The table lists work function and density of states near the Fermi level for 12 films that contain lanthanum, calculated with r2SCAN in the unnamed code.

```
crystal           crystal structure                     film  work function (eV)  DOS within 0.2 eV of the Fermi level (states/eV per atom)
Sr2La3C10(110)                    –  14 Å, Sr at the surface                2.31                                                       0.22
La3Sc2InCu6(110)                  –   7 Å, Sc at the surface                2.91                                                       0.92
LaNiBN(001)                  P4/nmm                   22.1 Å                2.08                                                       0.49
LaNi2P2(100)                 I4/mmm                    4.0 Å                3.41                                                       0.55
LaAlSi2(11-20)                P-3m1                   10.4 Å                3.57                                                       0.32
LaSi(010)                      Pnma                    7.9 Å                2.78                                                       0.61
LaIrGe3(100)                   I4mm                    8.9 Å                4.17                                                       0.44
LaTiAl4(11-20)               P6/mmm                    8.9 Å                3.99                                                       0.58
LaC2(110)                    I4/mmm                   11.2 Å                2.23                                                       0.36
La3In(111)               Cu3Au type                   11.7 Å                3.07                                                       1.20
LaPt2Si2(110)                P4/nmm                    8.5 Å                3.98                                                       0.27
La2Sn(10-10)               P6_3/mmc                   19.7 Å                3.16                                                       0.95
```

From these data, no systematic connection between work function and density of states near the Fermi level can be stated. The largest work function in the table belongs to LaIrGe3(100) (4.17 eV), the smallest to LaNiBN(001) (2.08 eV).